The following table summarises the linear thermal expansion coefficient at 300 K, elastic constant C33, elastic constant C13 and heat capacity at 300 K of 10 crystals that contain niobium, each calculated with PET-OMAD-S as implemented in UPET.

| crystal | linear thermal expansion at 300 K (×10⁻⁶/K) | C33 (GPa) | C13 (GPa) | isobaric heat capacity at 300 K (J/(K·mol of atoms)) |
|---|---|---|---|---|
| NaNbO3 (R-3) | 14 | 91.9 | 30.65 | 19.81 |
| TaNbC2 (P4/mmm) | 7 | 602.9 | 132.87 | 18.85 |
| Hf2NbC2N (I4mm) | 7 | 530.1 | 94.92 | 19.20 |
| NbAlIr2 (P4/mmm) | 8 | 346.9 | 189.97 | 23.45 |
| NbAs (I4_1md) | 8 | 195.4 | 110.99 | 23.29 |
| NbNi3 (I4/mmm) | 11 | 315.8 | 155.62 | 23.63 |
| NbAlRu2 (P4/mmm) | 7 | 396.9 | 134.33 | 22.94 |
| NbW3 (P4/mmm) | 5 | 391.9 | 190.89 | 23.80 |
| HfTaNbC3 (I4mm) | 6 | 599.4 | 105.38 | 18.80 |
| NaNbO3 (R3c) | 9 | 188.7 | 64.01 | 20.21 |

The heat capacity at 300 K is highest for NbW3 (23.80 J/(K·mol of atoms)) and lowest for HfTaNbC3 (18.80 J/(K·mol of atoms)). In most cases, a higher elastic constant C13 goes together with a higher heat capacity at 300 K. The trend does not hold for TaNbC2 and NaNbO3 (R3c). Although TaNbC2 has the higher elastic constant C13 of the two (132.87 GPa against 64.01 GPa), its heat capacity at 300 K is lower than that of NaNbO3 (R3c) (18.85 J/(K·mol of atoms) against 20.21 J/(K·mol of atoms)). Here, too, the tendency does not hold for HfTaNbC3 compared with NaNbO3 (R-3). With 105.38 GPa, HfTaNbC3 has the higher elastic constant C13 of the two (against 30.65 GPa for NaNbO3 (R-3)), but its heat capacity at 300 K, 18.80 J/(K·mol of atoms), is lower than that of NaNbO3 (R-3), 19.81 J/(K·mol of atoms). Averaged over the 3 crystals that contain carbon, the heat capacity at 300 K is 18.95 J/(K·mol of atoms). For the others, the mean is 22.45 J/(K·mol of atoms).